Density, elastic constant C12, elastic constant C44 and band gap of crystals that contain zinc

For 9 crystals that contain zinc, we calculated the density, elastic constant C12, elastic constant C44 and band gap with PBE in VASP 6.6.1, and the results are collected in the table below.

```
crystal           structure  density (g/cm³)  C12 (GPa)  C44 (GPa)  band gap (eV)
TaZnO3     cubic perovskite             7.68        102      34.57          0.000
LiZn2Ru             Heusler             7.25        100      75.00          0.000
MgZn2N2               P-3m1             5.40         97      64.95          0.170
BaZn              CsCl type             4.90         11      16.47          0.000
Zn5CdSeS5              P3m1             4.33         47      23.55          1.201
ZnAl2Se4                I-4             4.16         26      33.56          2.141
Mg3ZnSe4              P-43m             3.62         41      25.59          2.079
NaZnH3     cubic perovskite             3.03         38      34.10          0.000
Li3Zn                 Fm-3m             2.18         22      21.00          0.000
```

- The elastic constant C12 ranges from 11 GPa for BaZn to 102 GPa for TaZnO3.
- There is a clear tendency for the elastic constant C12 to be higher in crystals whose elastic constant C44 is higher.
- Exceptions do occur. ZnAl2Se4 has a higher elastic constant C44 than Zn5CdSeS5 (33.56 GPa against 23.55 GPa), yet its elastic constant C12 is lower (26 GPa against 47 GPa).
- The elastic constant C44 hardly distinguishes TaZnO3 (34.57 GPa) from NaZnH3 (34.10 GPa), but the elastic constant C12 does, at 102 GPa and 38 GPa.